Fluorine-doped crystals and their calculated change in volume per atom and maximum atomic spin moment

Let's start with the table. It holds the change in volume per atom and maximum atomic spin moment of 13 fluorine-doped crystals, all computed with PBE in the unnamed plane-wave code.

```
crystal      crystal structure                     defect  change in volume (%)  max. spin moment of an atom (μB)
SnSiO4                  C222_1  F-doped, cell of 24 atoms                   5.5                              0.11
SnP2O7                     P-1  F-doped, cell of 40 atoms                   2.8                              0.15
Be3CuO4                   Amm2  F-doped, cell of 32 atoms                   2.7                              0.48
Al2P3H3O9               P6_3/m  F-doped, cell of 34 atoms                   2.3                              0.11
ZrHfSi2O8                  I-4  F-doped, cell of 24 atoms                   1.7                              0.29
CrMo7N8                     Cm  F-doped, cell of 32 atoms                   1.7                              0.73
LiCrO2                    C2/m  F-doped, cell of 32 atoms                   1.5                              2.51
Li2GeO3                 Cmc2_1  F-doped, cell of 36 atoms                   1.4                              0.13
ZrHf3O8                   P2/m  F-doped, cell of 24 atoms                   1.4                              0.19
Mg2TiGeO6                   R3  F-doped, cell of 40 atoms                   1.0                              0.34
NiSbO3                      R3  F-doped, cell of 40 atoms                   1.0                              1.44
BaBe3O4                  P-62c  F-doped, cell of 64 atoms                   0.5                              0.03
La4Zr3HfO14               R-3m  F-doped, cell of 44 atoms                  -0.1                              0.08
```

Knowing the change in volume per atom of a crystal here doesn't let you guess its maximum atomic spin moment. There is no clear pattern between them. The maximum atomic spin moment spans from 0.03 μB for F-doped BaBe3O4 up to 2.51 μB for F-doped LiCrO2.